We calculated the surface energy, density of states near the Fermi level and work function of 6 films that contain silicon with PBEsol, using GPAW 26.7.0, and collect the values below.

| crystal | crystal structure | film | surface energy (J/m²) | DOS within 0.2 eV of the Fermi level (states/eV per atom) | work function (eV) |
|---|---|---|---|---|---|
| CaAlSi(11-20) | P-6m2 | 6.3 Å | 1.1 | 0.56 | 4.055 |
| TiTaSi2(100) | Immm | 7.1 Å | 2.2 | 0.65 | 4.093 |
| HfVNiSi2(100) | I-4m2 | 5.6 Å | 2.2 | 1.03 | 4.269 |
| TiIrSi2(100) | Pmn2_1 | 5.9 Å | 1.6 | 0.62 | 4.678 |
| CoNiSiGe(010) | P2_1/m | 6.5 Å | 2.1 | 0.72 | 4.714 |
| CoSi2(111) | fluorite | 12.3 Å | 1.7 | 0.52 | 5.075 |

HfVNiSi2(100) reaches the highest density of states near the Fermi level in the table (1.03 states/eV per atom), while CoSi2(111) has the lowest (0.52 states/eV per atom). Crystals with a higher density of states near the Fermi level mostly have a higher surface energy as well. An exception appears between CaAlSi(11-20) (density of states near the Fermi level 0.56 states/eV per atom, surface energy 1.1 J/m²) and CoSi2(111) (density of states near the Fermi level 0.52 states/eV per atom, surface energy 1.7 J/m²). The density of states near the Fermi level is higher for CaAlSi(11-20), but its surface energy is lower.